**Table of formation energy, lattice parameter a and density for crystals of space group P4/nbm**

For 6 crystals of space group P4/nbm I computed the formation energy, lattice parameter a and density with PET-OMat-S. The calculations were carried out in UPET, and the table summarizes the results.

```
crystal    formation energy (eV/atom)   a (Å)  density (g/cm³)
PtBi4                           −0.10  6.8252           11.966
MnFeB                           −0.35  5.0619            7.575
PtSi4                           −0.14  5.6793            6.640
SrAlGaSe4                       −1.16  7.8738            4.272
ZrTiS4                          −1.18  6.3091            3.731
SrAlGaS4                        −1.31  7.5386            3.051
```

On the whole, the density rises with the formation energy: where the formation energy is higher, the density is mostly higher too. I find a departure from this tendency in PtSi4 and MnFeB. The formation energy is −0.14 eV/atom for PtSi4 and −0.35 eV/atom for MnFeB, so it is higher for PtSi4, yet the density of PtSi4, 6.640 g/cm³, is lower than the 7.575 g/cm³ of MnFeB.